## Calculated mean nearest-neighbour distance and density of crystals of space group C2/m that contain oxygen

For 17 crystals of space group C2/m that contain oxygen, mean nearest-neighbour distance and density were computed at the SevenNet-0 level using SevenNet 0.13.0 and are summarized in the table. The mean atomic mass column is obtained from composition alone, not from the calculations.

| crystal | mean nearest-neighbour distance (Å) | density (g/cm³) | mean atomic mass (u) |
|---|---|---|---|
| Al4GeO8 | 1.8119 | 3.9 | 23.73 |
| Si6GeSnO16 | 1.8137 | 4.8 | 25.66 |
| SiGeO4 | 1.8160 | 4.7 | 27.45 |
| Si2GePbO8 | 1.8487 | 6.5 | 38.67 |
| Hf3SiO8 | 1.9277 | 8.3 | 57.63 |
| LaInCu2O4 | 1.9463 | 5.7 | 55.60 |
| MgSnO3 | 1.9845 | 5.0 | 38.20 |
| ZnSnO3 | 1.9892 | 6.0 | 46.42 |
| Hf3GeO8 | 1.9977 | 8.5 | 61.34 |
| Li5SbO5 | 1.9989 | 3.5 | 21.50 |
| ZrHfO4 | 2.0770 | 6.3 | 55.62 |
| Hf3SnO8 | 2.0936 | 8.5 | 65.18 |
| Zn2CdGeSn2O8 | 2.0956 | 6.0 | 48.66 |
| Sr2NbRuO6 | 2.1271 | 5.9 | 46.52 |
| Y5Mo2O12 | 2.1353 | 5.3 | 43.60 |
| Na2IrO3 | 2.1453 | 6.7 | 47.70 |
| Sr2ZrPbO6 | 2.2045 | 6.4 | 56.97 |

The data show a general trend of mean atomic mass rising with density. Compared with LaInCu2O4, Si2GePbO8 has a higher density (6.5 g/cm³ against 5.7 g/cm³), while its mean atomic mass is lower (38.67 u against 55.60 u). Although its atoms are heavier, LaInCu2O4 is less dense than Si2GePbO8 because each atom takes up more room (16.30 Å³ against 9.94 Å³). Density being the mean atomic mass over the volume per atom, the volume difference outweighs the mass difference. Na2IrO3 and ZrHfO4 also depart from the trend. Na2IrO3 has the higher density (6.7 g/cm³ against 6.3 g/cm³), but its mean atomic mass is lower than that of ZrHfO4 (47.70 u against 55.62 u). The volume per atom of ZrHfO4 (14.58 Å³) exceeds that of Na2IrO3 (11.79 Å³). Because density is mean atomic mass over volume per atom, this is why ZrHfO4 is less dense although its atoms are heavier.